# Data brief: minimum direct gaps of crystals that contain carbon

Using HSE06 in the unnamed code, the minimum direct gaps were calculated for 10 crystals that contain carbon, and the results are tabulated below. Each structure had first been relaxed with PBEsol. The mean atomic mass is not a calculated result but follows from the formula.

| crystal | structure | mean atomic mass (u) | minimum direct gap (eV) |
|---|---|---|---|
| Sr6SeCN2 | P4/mmm | 64.47 | 0.5 |
| Lu4TeSeC2 | R3m | 116.31 | 0.7 |
| HfC | zinc blende | 95.25 | 0.9 |
| Sc4TeSeC2 | R3m | 51.30 | 1.0 |
| Si7PbC8 | P3m1 | 31.24 | 1.7 |
| Ag2CO3 | C2/m | 45.96 | 1.9 |
| TiC3O8 | C2 | 17.66 | 4.3 |
| SiC | zinc blende | 20.05 | 5.7 |
| GeC3O8 | C2 | 19.72 | 6.3 |
| Si3CO8 | R3m | 18.69 | 6.9 |

Si3CO8 has the largest minimum direct gap (6.9 eV), while Sr6SeCN2 has the smallest minimum direct gap (0.5 eV). On the whole, the minimum direct gap falls as the mean atomic mass rises.

GeC3O8 and TiC3O8 run against this: GeC3O8 has the higher mean atomic mass (19.72 u against 17.66 u), yet its minimum direct gap is larger, 6.3 eV against 4.3 eV. Of the entries, 3 contain selenium. Their mean minimum direct gap is 0.7 eV, compared with 4.0 eV for the others.